### Crystals that contain magnesium compared by density and transverse speed of sound

For 10 crystals that contain magnesium, the density and transverse speed of sound below were computed with PBEsol using Quantum ESPRESSO 7.5. The mean atomic mass is not a calculated result but follows from the formula.

| crystal | density (g/cm³) | transverse speed of sound (km/s) | mean atomic mass (u) |
|---|---|---|---|
| MgCdC2O6 (R-3) | 4.1 | 3.4 | 26 |
| MgZnGa4O8 (F-43m) | 5.7 | 3.7 | 35 |
| MgCdGe2O6 (R3) | 6.0 | 3.5 | 38 |
| MgZn2P2 (P-3m1) | 4.3 | 3.2 | 43 |
| Mg3ZnSe4 (P-43m) | 3.7 | 2.1 | 57 |
| BaMg2As2 (P-3m1) | 4.2 | 2.9 | 67 |
| Mg4Ag4Sb3As (P-43m) | 6.1 | 1.7 | 81 |
| Ba2MgWSe6 (Fm-3m) | 6.1 | 1.6 | 96 |
| MgCdHgSe3 (P3m1) | 5.7 | 1.6 | 96 |
| MgCdTe2 (P3m1) | 4.8 | 1.6 | 98 |

Crystals with a higher transverse speed of sound mostly have a lower mean atomic mass. The trend fails for MgZnGa4O8 against MgCdC2O6. With the higher transverse speed of sound (3.7 km/s against 3.4 km/s), MgZnGa4O8 has the higher mean atomic mass (35 u against 26 u). Mean transverse speed of sound: 3.5 km/s for the 3 crystals that contain oxygen, 2.1 km/s for the rest.